The following table gives minimum direct gaps for 8 crystals that contain barium, as calculated by GPAW at the LDA level. Structure relaxation was carried out with PBEsol prior to the calculations reported here. The mean atomic mass listed for each crystal follows directly from its formula.

| crystal | structure | minimum direct gap (eV) | mean atomic mass (u) |
|---|---|---|---|
| Ba3Ti2SnO9 | P4/mmm | 1.9 | 51.4 |
| BaGaSnH | P3m1 | 0.2 | 81.7 |
| BaSrTi2O6 | Pmm2 | 2.1 | 41.7 |
| Ba2TiPbO6 | Fm-3m | 1.6 | 62.6 |
| BaSrTi2O6 | R3m | 2.1 | 41.7 |
| Ba2LaNbO6 | C2/m | 3.2 | 60.2 |
| Ba2HfTiO6 | P4mm | 2.5 | 59.7 |
| BaAl2SnO6 | R32 | 0.3 | 40.6 |

The largest minimum direct gap in the table is that of Ba2LaNbO6 (3.2 eV), the smallest that of BaGaSnH (0.2 eV). The values of mean atomic mass give no clear indication of minimum direct gap here. Crystals that contain tin (3 entries) have a mean minimum direct gap of 0.8 eV, the others one of 2.3 eV.